The table lists the outward shift of the neighbours and maximum shift of a host atom of 15 gallium vacancies in crystals that contain antimony, calculated with PBEsol in VASP 6.6.1.

```
crystal       crystal structure                                                                 defect  mean outward shift of neighbours (Å)  max. shift of a host atom (Å)
Ga5Sb2As3                   R3m                             Ga vacancy (site 5 of 5), cell of 29 atoms                                -0.402                          0.442
Al2Ga3Sb3As2                R3m                   Ga vacancy (next to 1 As and 3 Sb), cell of 29 atoms                                -0.383                          0.417
GaAlSb2                      Cm  Ga vacancy, −1% biaxial strain in the (11-20) plane, cell of 31 atoms                                -0.378                          0.413
Ga4SbAs3                   P3m1                             Ga vacancy (site 4 of 4), cell of 31 atoms                                -0.373                          0.412
Ga5InSb4As2                P3m1                             Ga vacancy (site 4 of 5), cell of 35 atoms                                -0.362                          0.503
AlGa4Sb5                    R3m                             Ga vacancy (site 2 of 4), cell of 29 atoms                                -0.341                          0.401
Ga2SbAs                   P-4m2                                           Ga vacancy, cell of 31 atoms                                -0.336                          0.487
AlGaIn2Sb4                  R3m                                           Ga vacancy, cell of 31 atoms                                -0.332                          0.806
Ga6Sb3AsP2                   Pm                             Ga vacancy (site 1 of 6), cell of 23 atoms                                -0.312                          0.439
Al2GaSbAs2                 P3m1                                           Ga vacancy, cell of 23 atoms                                -0.303                          0.604
Al3GaSb3As                  R3m                                           Ga vacancy, cell of 31 atoms                                -0.291                          0.341
Ga6SbAs5                     Cm                             Ga vacancy (site 6 of 6), cell of 23 atoms                                -0.285                          0.501
Al5Ga3Sb4As4               P3m1                             Ga vacancy (site 3 of 3), cell of 47 atoms                                -0.259                          0.859
AlGaSbAs                   P3m1                                           Ga vacancy, cell of 35 atoms                                -0.251                          0.522
Al2Ga2SbN3                   Pm                             Ga vacancy (next to 1 N), cell of 31 atoms                                 0.111                          0.135
```

The outward shift of the neighbours ranges from -0.402 Å for the Ga vacancy in Ga5Sb2As3 to 0.111 Å for the Ga vacancy in Al2Ga2SbN3. Sorting by outward shift of the neighbours leaves the maximum shift of a host atom without a recognizable pattern. The Ga vacancy in Ga2SbAs and the Ga vacancy in AlGaIn2Sb4 have nearly the same outward shift of the neighbours (-0.336 Å and -0.332 Å) but clearly different maximum shifts of a host atom (0.487 Å and 0.806 Å).